A look at volume per atom and density across crystals of two elements

We calculated volume per atom and density for 9 crystals of two elements with PBEsol+D3(BJ), using GPAW 26.7.0, and put the results in the table below. The mean atomic mass follows directly from the chemical formula, so no calculation was needed for it.

| crystal | structure | mean atomic mass (u) | volume per atom (Å³) | density (g/cm³) |
|---|---|---|---|---|
| Nb3In | Pm-3n | 98.4 | 17.4 | 9.4 |
| Ti2O | CdI2 type | 37.2 | 11.6 | 5.3 |
| InPd | CsCl type | 110.6 | 16.5 | 11.1 |
| GeI2 | CdI2 type | 108.8 | 32.3 | 5.6 |
| RuB2 | Pmmn | 40.9 | 8.7 | 7.8 |
| ZnS | zinc blende | 48.7 | 18.7 | 4.3 |
| AlNi3 | Fm-3m | 50.8 | 10.7 | 7.8 |
| SiO2 | rutile | 20.0 | 7.8 | 4.2 |
| TiRh | CsCl type | 75.4 | 14.1 | 8.9 |

GeI2 has the largest volume per atom here, 32.3 Å³. At the other end is SiO2, with 7.8 Å³. There's a general trend here: the larger the volume per atom, the higher the mean atomic mass, more or less. One exception is ZnS against InPd: ZnS has the larger volume per atom (18.7 Å³ versus 16.5 Å³), but its mean atomic mass is lower, 48.7 u versus 110.6 u.